In this exercise we work with 10 crystals that contain arsenic, whose band gaps were computed at the LDA level in Quantum ESPRESSO. Structural relaxation was not part of these runs: it had been done before with PBE+D3(BJ). Mean atomic masses need no calculation of this kind, since they follow from the formula. Measured band gaps are usually larger than those calculated with LDA.

```
crystal   structure  mean atomic mass (u)  band gap (eV)
VAsBr          P3m1                    69          0.000
Ta2AsPS6         Cm                    66          0.000
Cd2AsI          R3m                   107          0.000
WAs2         I4/mmm                   111          0.000
AsPTe3         C2/m                    98          0.152
AsPSe3         C2/m                    69          0.204
As2Se3         C2/m                    77          0.448
AsPS3          C2/m                    40          0.450
Sb2AsPO8         Pm                    40          2.961
AsF5           I4/m                    28          3.505
```

Next, set band gap against mean atomic mass. On the whole, the crystals with a larger band gap are those with a lower mean atomic mass. Compare As2Se3 with Ta2AsPS6. With 0.448 eV against 0.000 eV, As2Se3 has the larger band gap, and still its mean atomic mass is higher: 77 u against 66 u. Another exception appears with AsPTe3 and VAsBr: AsPTe3 has the larger band gap (0.152 eV against 0.000 eV), yet its mean atomic mass is higher than that of VAsBr (98 u against 69 u). Consider the series AsPS3 0.450 eV, AsPSe3 0.204 eV, AsPTe3 0.152 eV. One element is replaced by the next heavier member of its group each time, and each step lowers the band gap.